Films that contain germanium: surface energy, minimum direct gap, electron affinity and mean nearest-neighbour distance

The table lists 11 films that contain germanium with their surface energy, minimum direct gap, electron affinity and mean nearest-neighbour distance. I calculated all values with PBE in Quantum ESPRESSO 7.5.

\begin{tabular}{lrrrrrr}
\hline
crystal & crystal structure & film & surface energy (J/m²) & minimum direct gap (eV) & electron affinity (eV) & mean nearest-neighbour distance (Å) \\
\hline
SiGe2Pb3(11-20) & P3m1 & 4.5 Å & 0.4 & 0.6 & 4.1 & 2.73 \\
ZrGeTe4(110) & Cmc2\_1 & 3.8 Å & 0.3 & 1.2 & 3.9 & 2.71 \\
Mg6SiGe2(100) & Immm & 4.5 Å & 0.7 & 0.4 & 3.4 & 2.70 \\
Ge2TeS(010) & Cm & 6.1 Å & 0.3 & 1.0 & 4.2 & 2.51 \\
Si5Ge2C(100) & I-4 & 5.3 Å & 1.0 & 0.8 & 4.2 & 2.12 \\
RbKGeF6(11-20) & P3m1 & 11.7 Å & 0.3 & 5.3 & 2.5 & 2.03 \\
GeSnO4(001) & P2\_1/c & 7.7 Å & 1.2 & 1.2 & 6.1 & 1.87 \\
ZnGeO3(11-20) & R3c & 5.1 Å & 0.9 & 1.4 & 5.3 & 1.87 \\
ZnGeN2(010) & Pna2\_1 & 6.5 Å & 1.5 & 1.7 & 4.4 & 1.86 \\
GeO2(0001) & P3\_221 & 7.7 Å & 0.8 & 2.7 & 5.6 & 1.77 \\
SiGeN2O(100) & P2\_1 & 19.3 Å & 1.6 & 3.0 & 3.8 & 1.70 \\
\hline
\end{tabular}

Of all entries, RbKGeF6(11-20) shows the largest minimum direct gap, 5.3 eV. At the other end is Mg6SiGe2(100), with 0.4 eV. I see a tendency for a larger minimum direct gap to go with a smaller mean nearest-neighbour distance. It is not without exceptions. I note an exception in RbKGeF6(11-20) and ZnGeN2(010). The minimum direct gap is 5.3 eV for RbKGeF6(11-20) and 1.7 eV for ZnGeN2(010), and the mean nearest-neighbour distance is 2.03 Å and 1.86 Å, so the mean nearest-neighbour distance of RbKGeF6(11-20) is larger.